Band gap and lattice parameter a of crystals of space group P3m1

Below are the band gap and lattice parameter a of 9 crystals of space group P3m1. The values are results of PBEsol+D3(BJ) calculations carried out with VASP. The mean atomic mass is not a result of the calculations. It follows directly from the chemical formula.

| crystal | mean atomic mass (u) | band gap (eV) | a (Å) |
|---|---|---|---|
| GaAlAs2 | 61.6 | 0.8 | 3.9615 |
| SiGe2Sn3 | 88.2 | 0.0 | 4.2670 |
| Ga3P2N | 47.5 | 0.0 | 3.6061 |
| Ga3BiP2 | 80.0 | 0.0 | 3.9800 |
| Ga3SbP2 | 65.5 | 0.0 | 3.9613 |
| AlGa2As3 | 65.2 | 0.9 | 3.9714 |
| SrAlSiH | 35.9 | 0.3 | 4.1793 |
| Al2BAs3 | 48.3 | 0.5 | 3.7663 |
| GePb3C2 | 119.7 | 0.0 | 3.8976 |

No clear relation between the lattice parameter a and the mean atomic mass can be seen in this table. The largest lattice parameter a in the table is that of SiGe2Sn3, 4.2670 Å, and the smallest is that of Ga3P2N, 3.6061 Å.